**Results on band gaps for crystals of four elements**

This report covers 9 crystals of four elements. Their band gaps were obtained from PBE0 calculations carried out in VASP 6.6.1 and are given in the following table. Structural relaxation had been carried out in advance with r2SCAN, and the resulting geometries were used as given. The mean atomic mass is included for reference. It is obtained from the formula and does not depend on the calculations. These calculations leave open whether all of the crystals can actually be made, and some of them have so far existed only on paper.

```
crystal,structure,band gap (eV),mean atomic mass (u)
ZrSi2GeO8,P-1,5.2,29.00
Cs3SrPb2Cl9,P-3m1,5.0,81.32
AlIn5WO12,P1,4.6,51.42
GaInCu2O4,P2/m,2.7,46.95
ZnCd3Se2S2,Pmm2,2.6,78.08
Al2GaSb2P,I-4m2,1.8,66.36
Cu2HgGeS4,I-42m,1.8,66.07
AlB2PN2,P3m1,1.6,17.93
ZnCu2GeTe4,I-42m,1.0,96.94
```

For these crystals, mean atomic mass and band gap appear to vary independently of each other. Of the crystals in the table, ZrSi2GeO8 has the largest band gap, at 5.2 eV, and ZnCu2GeTe4 the smallest, at 1.0 eV. The 3 crystals that contain oxygen have a mean band gap of 4.2 eV, compared with 2.3 eV for the others.